**Overview of the mean nearest-neighbour distance, electron–phonon coupling constant and basal-plane phonon-limited resistivity at 300 K of crystals of space group P-6m2 that contain copper**

The table below lists the mean nearest-neighbour distance, electron–phonon coupling constant and basal-plane phonon-limited resistivity at 300 K of 11 crystals of space group P-6m2 that contain copper, which I calculated with PBEsol in the unnamed plane-wave code.

```
crystal     mean nearest-neighbour distance (Å)  electron–phonon coupling λ  basal-plane phonon-limited resistivity at 300 K (μΩ cm)
AlCu6Rh                                    2.55                       0.182                                                    13.66
InCu2Sn                                    2.58                       0.334                                                     5.22
Cu6RhIr                                    2.56                       0.258                                                    18.08
Cu2SnSb                                    2.60                       0.396                                                     8.04
Ni3Cu3Sn2                                  2.56                       0.217                                                    14.35
CuRu5                                      2.60                       0.442                                                     9.38
NiCu3                                      2.49                       0.128                                                     2.93
InCu6Sn                                    2.59                       0.315                                                     7.19
Cu6PtRh                                    2.55                       0.158                                                     8.71
In2Ni3Cu                                   2.49                       0.185                                                    17.17
Sr2NiCuSb2                                 2.80                       0.202                                                    17.08
```

For CuRu5 and InCu6Sn I obtain nearly equal mean nearest-neighbour distances (2.60 Å and 2.59 Å) but distinctly different electron–phonon coupling constants, namely 0.442 and 0.315. As a rule, though with some exceptions, I find a larger electron–phonon coupling constant for crystals whose mean nearest-neighbour distance is larger. The tendency does not hold for Sr2NiCuSb2 and InCu2Sn. The mean nearest-neighbour distance of Sr2NiCuSb2 is larger (2.80 Å, against 2.58 Å for InCu2Sn). Its electron–phonon coupling constant is smaller (0.202, against 0.334).